## Calculated longitudinal speed of sound, Debye temperature, Poisson's ratio and mean nearest-neighbour distance of crystals that contain aluminium

This brief records the longitudinal speed of sound, Debye temperature, Poisson's ratio and mean nearest-neighbour distance calculated for 12 crystals that contain aluminium. All values came from PET-OMat-S calculations run in UPET.

```
crystal       structure  longitudinal speed of sound (km/s)  elastic Debye temperature (K)  Poisson's ratio  mean nearest-neighbour distance (Å)
K2NaAlAs2          Ibam                               3.828                          247.8           0.2241                                2.894
Al5GaAs3P3         Pmm2                               6.303                          426.0           0.2541                                2.417
AlGa2In3N6         P31m                               6.335                          495.2           0.2660                                1.986
TiAlN2             P3m1                               9.306                          753.5           0.2816                                1.941
Nb4AlN5            C2/m                               7.530                          616.0           0.2944                                2.102
AlCoPt             P3m1                               4.733                          345.0           0.3126                                2.513
AlMo3              Immm                               6.162                          428.7           0.3136                                2.665
AlNi               R-3m                               6.029                          438.3           0.3276                                2.504
Ta2AlCu          P4/mmm                               4.540                          299.6           0.3365                                2.778
AlCuPd2          I4/mmm                               5.063                          344.6           0.3422                                2.644
Al2In2SbAs2P       Cmmm                               4.082                          228.4           0.3600                                2.724
ScAlP2              R3m                               6.152                          311.8           0.3857                                2.433
```

Crystals with a higher longitudinal speed of sound mostly had a smaller mean nearest-neighbour distance. An exception appeared between AlMo3 and AlCoPt. The longitudinal speed of sound was 6.162 km/s for AlMo3 and 4.733 km/s for AlCoPt, but the mean nearest-neighbour distance was 2.665 Å and 2.513 Å, so the mean nearest-neighbour distance of AlMo3 was larger.